Each row is one of 15 point defects in crystals that contain tin, with its calculated maximum gap near the Fermi level and maximum atomic spin moment. The method was PBE, and the program was CP2K. PBEsol was used for the relaxation that preceded these calculations.

| crystal | crystal structure | defect | max. gap near the Fermi level (eV) | max. spin moment of an atom (μB) |
|---|---|---|---|---|
| SiSn | R-3m | Co-doped, cell of 28 atoms | 0.3 | 0.8 |
| Ge3Sn3N8 | P-6 | C-doped, cell of 28 atoms | 0.5 | 0.8 |
| SnC | P6_3mc | 25% V, +0.8% biaxial strain in the (0001) plane | 0.6 | 1.3 |
| Ga4SiSnO10 | Amm2 | 10% N | 0.7 | 0.9 |
| Cs6ZnSnS6 | Cm | Cl-doped, cell of 28 atoms | 0.8 | 0.4 |
| HfSiSn2O8 | Cmmm | P-doped, cell of 24 atoms | 0.8 | 0.9 |
| Si4GeSnN8 | Pm | N vacancy (site 1 of 8), cell of 27 atoms | 0.8 | 0.3 |
| SiSnSe2S2 | C2 | Bi-doped, +3% biaxial strain in the (001) plane, cell of 30 atoms | 1.0 | 0.3 |
| SnSiO4 | C222_1 | 12.5% P | 1.1 | 0.9 |
| SiGe2SnO8 | C2 | Bi-doped, cell of 24 atoms | 1.4 | 0.3 |
| SiGe4SnN8 | C2/m | Ga-doped, cell of 28 atoms | 1.6 | 0.1 |
| MgCdSn2O6 | R3 | 12.5% Al | 1.8 | 0.1 |
| SiGeSnN4 | I2_12_12_1 | Al-doped, cell of 28 atoms | 1.9 | 0.1 |
| HfSi2SnO8 | I-4m2 | B-doped, cell of 36 atoms | 2.4 | 0.2 |
| MgSnO3 | R-3 | In-doped, cell of 40 atoms | 2.6 | 0.1 |

Maximum atomic spin moment and maximum gap near the Fermi level run in opposite directions, as a rule. A larger maximum atomic spin moment mostly comes with a smaller maximum gap near the Fermi level. SnSiO4 with 12.5% P breaks the tendency. With 0.9 μB, its maximum atomic spin moment is larger than the 0.4 μB of Cl-doped Cs6ZnSnS6. Its maximum gap near the Fermi level of 1.1 eV is larger than the 0.8 eV of Cl-doped Cs6ZnSnS6. A further exception: Ga4SiSnO10 with 10% N has a larger maximum atomic spin moment than Co-doped SiSn (0.9 μB vs. 0.8 μB), but its maximum gap near the Fermi level is larger (0.7 eV vs. 0.3 eV).